Listed below are the calculated mean nearest-neighbour distance and density of states near the Fermi level of 6 films that contain boron. The calculations were done with PBEsol in the unnamed plane-wave code.

```json
[
  {"crystal": "MoB4(110)", "crystal structure": "Immm", "film": "12.6 Å", "mean nearest-neighbour distance (Å)": 1.84, "DOS within 0.2 eV of the Fermi level (states/eV per atom)": 0.21},
  {"crystal": "Zr3Co2PtB3C3(100)", "crystal structure": "–", "film": "10 Å, Pt at the surface", "mean nearest-neighbour distance (Å)": 1.82, "DOS within 0.2 eV of the Fermi level (states/eV per atom)": 0.39},
  {"crystal": "Co2MoB4(001)", "crystal structure": "–", "film": "12 Å, Co at the surface", "mean nearest-neighbour distance (Å)": 1.92, "DOS within 0.2 eV of the Fermi level (states/eV per atom)": 0.41},
  {"crystal": "MnFe2Ni3B6(010)", "crystal structure": "–", "film": "9 Å, Mn at the surface", "mean nearest-neighbour distance (Å)": 1.93, "DOS within 0.2 eV of the Fermi level (states/eV per atom)": 0.44},
  {"crystal": "FeNiB2(010)", "crystal structure": "–", "film": "9 Å, Fe at the surface", "mean nearest-neighbour distance (Å)": 1.92, "DOS within 0.2 eV of the Fermi level (states/eV per atom)": 0.45},
  {"crystal": "FeCoB2(100)", "crystal structure": "Pmn2_1", "film": "4.5 Å", "mean nearest-neighbour distance (Å)": 1.93, "DOS within 0.2 eV of the Fermi level (states/eV per atom)": 0.64}
]
```

The highest density of states near the Fermi level in the table belongs to FeCoB2(100), with 0.64 states/eV per atom, and the lowest density of states near the Fermi level to MoB4(110), with 0.21 states/eV per atom. In most cases, a higher density of states near the Fermi level goes together with a larger mean nearest-neighbour distance.

The trend does not hold for Zr3Co2PtB3C3(100) and MoB4(110). Although Zr3Co2PtB3C3(100) has the higher density of states near the Fermi level of the two (0.39 states/eV per atom against 0.21 states/eV per atom), its mean nearest-neighbour distance is smaller than that of MoB4(110) (1.82 Å against 1.84 Å). The mean density of states near the Fermi level is 0.51 states/eV per atom for the 3 crystals that contain iron and 0.34 states/eV per atom for all other entries.